The table lists the volume per atom, formation energy and density of states near the Fermi level of 14 crystals that contain silver, calculated with PBE in SIESTA. The mean atomic mass depends only on the formula and is therefore not a calculated result.

```
crystal             structure  mean atomic mass (u)  volume per atom (Å³)  formation energy (eV/atom)  DOS within 0.2 eV of the Fermi level (states/eV per atom)
CoAgO4                   Amm2                  38.5                10.786                      -0.115                                                        0.8
AlAg3              Cu3Au type                  87.6                17.255                      -0.061                                                        0.3
BaAlAg2                  R-3m                  95.0                27.351                      -0.288                                                        0.6
Ag3Au                    R-3m                 130.1                18.005                      -0.021                                                        0.3
LiZn2Ag               Heusler                  61.4                14.933                      -0.192                                                        0.3
In3Cu2Ag2Sn              Pmm2                 100.8                20.484                       0.041                                                        0.3
ScAgC2                 P4/nmm                  44.2                13.072                       0.173                                                        0.2
Zn6AgAu                  R-3m                  87.1                15.067                      -0.062                                                        0.2
Cu4AgPdSn2                R3m                  88.2                15.995                      -0.004                                                        0.3
Co3Ag3Sn2                Pmm2                  92.2                16.628                       0.280                                                        1.0
Al7Ag                   P-6m2                  37.1                16.701                       0.019                                                        0.4
AgWO3        cubic perovskite                  67.9                12.248                      -1.459                                                        0.2
Zn3Ag5                     Pm                  91.9                16.549                      -0.043                                                        0.3
InAg6Sn                P4/mmm                 110.1                19.523                      -0.021                                                        0.3
```

The values show no clear connection between formation energy and volume per atom. The formation energy ranges from -1.459 eV/atom for AgWO3 to 0.280 eV/atom for Co3Ag3Sn2.